# Formation energy, density and mean nearest-neighbour distance across crystals of space group R3m

For 9 crystals of space group R3m, the table gives the formation energy, density and mean nearest-neighbour distance as calculated with PBEsol in VASP. Unlike the other columns, the mean atomic mass comes directly from the formula rather than from the calculations.

```
crystal    mean atomic mass (u)  formation energy (eV/atom)  density (g/cm³)  mean nearest-neighbour distance (Å)
Ge2SnPb                  117.79                        0.16             6.51                               2.6780
CdGeBiP                  106.25                        0.08             7.14                               2.5556
Si8Pb5C                   90.91                        0.44             6.89                               2.4947
In5SbP2N2                 78.58                        0.11             5.77                               2.3482
AlInSbN                   69.39                       -0.01             5.39                               2.1546
MgZn4Se5                  68.07                       -0.77             4.88                               2.4512
LuAlO3                    49.99                       -3.31             7.33                               1.9247
ScAgO2                    46.21                       -2.23             5.94                               2.1036
SiSn3C6                   45.63                        1.37             5.73                               1.8707
```

With 2.6780 Å, Ge2SnPb tops the table in mean nearest-neighbour distance, and SiSn3C6 comes last with 1.8707 Å. A larger mean nearest-neighbour distance largely goes together with a higher mean atomic mass, though not for every pair of crystals. MgZn4Se5 departs from this trend: its mean nearest-neighbour distance is larger than that of In5SbP2N2 (2.4512 Å against 2.3482 Å), yet its mean atomic mass is lower (68.07 u against 78.58 u).